Worked example with point defects in crystals that contain iron: change in volume per atom and distance to the site's neighbours

In this example, UPET and PET-OMat-S were used to calculate the change in volume per atom and distance to the site's neighbours for 16 point defects in crystals that contain iron, and the results are collected in the table below.

```
crystal    crystal structure                                         defect  change in volume (%)  mean distance to neighbours (Å)
LaFe2BiO6                 R3                     Co-doped, cell of 30 atoms                -2.452                             1.97
Zr2V3Fe                 R-3m                     Mo-doped, cell of 24 atoms                -1.753                             2.99
Fe2Ni                 I4/mmm  25% Cr, −2% biaxial strain in the (001) plane                -0.550                             2.51
Fe3Pd3Pt2              P-4m2                                       12.5% Zn                -0.490                             2.73
FePd3             Cu3Au type                                       12.5% Ni                -0.361                             2.75
Fe3Ni2                P4/mmm                                       8.33% Co                -0.326                             2.50
YFe3                    R-3m                                        3.7% Co                 0.003                             2.52
Fe7CoNi6              P4/mmm                                       8.33% Cu                 0.388                             2.54
LaFeSi                P4/nmm                     Mn-doped, cell of 24 atoms                 0.514                             2.34
MnFe5                  P-3m1                                       6.67% Cr                 0.533                             2.46
VFeBi           half-Heusler                     Ta-doped, cell of 24 atoms                 1.049                             2.59
FeNi2Pt                 Cmmm                                       6.25% Pd                 1.257                             2.66
Fe3Pt             Cu3Au type                                       12.5% Pb                 1.292                             2.71
FeCo2                  P-3m1                                       11.1% Pt                 1.842                             2.56
FeNi                    P4mm                                         25% Al                 1.907                             2.54
TiFeH2                  Cmmm                                       12.5% Al                 2.576                             2.06
```

Next, look at change in volume per atom against distance to the site's neighbours. Here the values do not follow any clear pattern. Among these crystals, Mo-doped Zr2V3Fe has the largest distance to the site's neighbours (2.99 Å). The smallest value, 1.97 Å, is found for Co-doped LaFe2BiO6.